For 10 crystals of space group I-42m, this entry gives band gaps as obtained from LDA calculations in FLEUR MaX-R8.1. Relaxed structures served as input, obtained beforehand with PBEsol. Only the formula is needed for the mean atomic mass, which is therefore not a result of the calculations.

\begin{tabular}{lrr}
\hline
crystal & band gap (eV) & mean atomic mass (u) \\
\hline
ZrHf2TiSe8 & 0.21 & 94 \\
In4SbAs3 & 0.00 & 101 \\
ZrZnCu2Se4 & 0.74 & 75 \\
ZrHf2TiS8 & 0.54 & 63 \\
Be2GaCuS4 & 2.06 & 35 \\
ZrHf2TiO8 & 3.33 & 52 \\
ZrZnAg2Se4 & 0.84 & 86 \\
HfTiSn2O8 & 2.30 & 49 \\
SrTi2PbO6 & 1.85 & 49 \\
AlGaIn2Sb4 & 0.00 & 102 \\
\hline
\end{tabular}

In most cases, a crystal whose band gap is larger has a lower mean atomic mass. Compared with Be2GaCuS4, ZrHf2TiO8 has a larger band gap, 3.33 eV against 2.06 eV. Even so, its mean atomic mass of 52 u is higher than that of Be2GaCuS4, 35 u. Also at odds with the tendency is ZrZnAg2Se4 relative to ZrHf2TiS8. Its band gap (0.84 eV) is larger than that of ZrHf2TiS8 (0.54 eV), and still its mean atomic mass (86 u) is higher than the value for ZrHf2TiS8 (63 u). With each step down the group, the band gap decreases: ZrHf2TiO8 3.33 eV, ZrHf2TiS8 0.54 eV, ZrHf2TiSe8 0.21 eV. The 3 crystals that contain oxygen have a mean band gap of 2.49 eV. The others average 0.63 eV.